### Computed minimum optical phonon frequency, maximum zone-centre phonon frequency without LO shift and volume per atom in crystals of three elements

The following table gives the minimum optical phonon frequency, maximum zone-centre phonon frequency without LO shift and volume per atom of 12 crystals of three elements. Every value in it was calculated with PET-MAD-S 1.6 in UPET 0.3.1.

<table>
<tr><th>crystal</th><th>structure</th><th>min. optical phonon at Γ (cm⁻¹)</th><th>max. phonon at Γ, no LO shift (cm⁻¹)</th><th>volume per atom (Å³)</th></tr>
<tr><td>ZrSi2C3</td><td>P3m1</td><td>34.7</td><td>881.5</td><td>12.32</td></tr>
<tr><td>Si4SnC</td><td>Imm2</td><td>116.2</td><td>592.9</td><td>18.37</td></tr>
<tr><td>Al2SeS</td><td>Pmn2_1</td><td>67.1</td><td>462.2</td><td>24.67</td></tr>
<tr><td>TiTaAl6</td><td>C2/m</td><td>158.3</td><td>352.4</td><td>15.61</td></tr>
<tr><td>SrHgCl3</td><td>R3c</td><td>-115.8</td><td>223.3</td><td>31.54</td></tr>
<tr><td>Zr2TiZn</td><td>P4/mmm</td><td>123.5</td><td>197.5</td><td>19.57</td></tr>
<tr><td>MgAuSb</td><td>half-Heusler</td><td>126.9</td><td>193.2</td><td>22.71</td></tr>
<tr><td>CuAuSn</td><td>R-3m</td><td>32.9</td><td>191.7</td><td>19.12</td></tr>
<tr><td>Cd3HgSe4</td><td>P-43m</td><td>24.2</td><td>176.3</td><td>29.09</td></tr>
<tr><td>CaAuBi</td><td>half-Heusler</td><td>87.6</td><td>173.3</td><td>27.68</td></tr>
<tr><td>Ba2AuP</td><td>Heusler</td><td>66.1</td><td>142.3</td><td>30.55</td></tr>
<tr><td>GeSnTe2</td><td>R-3m</td><td>-60.4</td><td>137.8</td><td>29.49</td></tr>
</table>

Of the crystals in the table, SrHgCl3 has the largest volume per atom (31.54 Å³) and ZrSi2C3 the smallest (12.32 Å³). On the whole, crystals with a larger volume per atom have a lower maximum zone-centre phonon frequency without LO shift, though the rule is not strict. Not every pair fits. For SrHgCl3 and CaAuBi the volume per atom is 31.54 Å³ and 27.68 Å³, the maximum zone-centre phonon frequency without LO shift 223.3 cm⁻¹ and 173.3 cm⁻¹, so SrHgCl3 has the higher maximum zone-centre phonon frequency without LO shift in spite of its larger volume per atom.

Negative numbers in the frequency column are not physical frequencies below zero. They stand for imaginary frequencies, and these indicate that the structure is unstable in this form.